**Computed distance to the site's neighbours, substitution energy and density of states near the Fermi level of point defects in crystals that contain silicon**

The table below lists the distance to the site's neighbours, substitution energy and density of states near the Fermi level of 7 point defects in crystals that contain silicon. All values were calculated with BEEF-vdW in VASP 6.6.1.

```
crystal   crystal structure                      defect  mean distance to neighbours (Å)  substitution energy (eV)  DOS within 0.4 eV of the Fermi level (states/eV per atom)
NiSi2              fluorite  Pb-doped, cell of 48 atoms                           2.7484                      5.88                                                       0.38
Nb2Si3C5               P3m1   B-doped, cell of 40 atoms                           2.0953                      0.91                                                       0.35
HfNi2Si2             I4/mmm  As-doped, cell of 45 atoms                           2.3381                      0.76                                                       0.53
CoSi2              fluorite  Cr-doped, cell of 24 atoms                           2.2826                      0.68                                                       0.40
PtSi                   Pnma  Zr-doped, cell of 32 atoms                           2.7876                      0.61                                                       0.32
AlCo2Si2              P-3m1  Ga-doped, cell of 45 atoms                           2.6119                      0.55                                                       0.39
Si4GeC2                 R3m  As-doped, cell of 42 atoms                           2.3348                      0.32                                                       0.19
```

In this table the distance to the site's neighbours and the density of states near the Fermi level show no clear relation to each other. The distance to the site's neighbours hardly differs between As-doped HfNi2Si2 and As-doped Si4GeC2, at 2.3381 Å and 2.3348 Å. Their densities of states near the Fermi level, 0.53 states/eV per atom and 0.19 states/eV per atom, differ clearly. The distance to the site's neighbours ranges from 2.0953 Å for B-doped Nb2Si3C5 to 2.7876 Å for Zr-doped PtSi.